The table gives the minimum direct gap, effective hole mass and volume per atom of 14 crystals that contain cadmium, all of which I computed at the PBEsol level using VASP.

| crystal | structure | minimum direct gap (eV) | hole mass (mₑ) | volume per atom (Å³) |
|---|---|---|---|---|
| TiCdB2O6 | R-3 | 2.88 | 1.082 | 10.1 |
| Cd4Si2GeSnN8 | P1 | 1.13 | 1.204 | 13.0 |
| Ga2CdO4 | Cc | 0.99 | 0.852 | 13.3 |
| CdPbTe2O6 | Pm | 1.74 | 0.672 | 16.1 |
| Na2CdSnS4 | I-42m | 2.08 | 0.812 | 21.7 |
| ZnCdSi2As4 | I-4 | 0.82 | 0.152 | 22.6 |
| Zn2CdSe2S | I-4m2 | 1.02 | 0.230 | 23.1 |
| ZnCd2Hg2S5 | Imm2 | 0.41 | 0.152 | 23.9 |
| Cd8SeS7 | P3m1 | 0.68 | 0.365 | 25.2 |
| BeCd2Te2Se | I-4m2 | 0.94 | 0.210 | 27.9 |
| MgCd3TeSe3 | P3m1 | 0.60 | 0.298 | 29.4 |
| Zn2CdTe3 | P6_3mc | 0.84 | 0.206 | 30.0 |
| ZnCd2Te2Se | P3m1 | 0.34 | 0.140 | 30.1 |
| ZnCd6Te6S | Cm | 0.58 | 0.145 | 31.7 |

At the upper end of the volume per atom values lies ZnCd6Te6S with 31.7 Å³. At the lower end lies TiCdB2O6 with 10.1 Å³. As a rule, though not without exceptions, the crystals with a larger effective hole mass are those whose volume per atom is smaller. An exception is found for MgCd3TeSe3 and ZnCdSi2As4: the effective hole mass of MgCd3TeSe3 is larger (0.298 mₑ against 0.152 mₑ), yet its volume per atom is larger (29.4 Å³ against 22.6 Å³).

Some of these crystals exist only on paper, and calculations like mine do not show whether all of them can be made.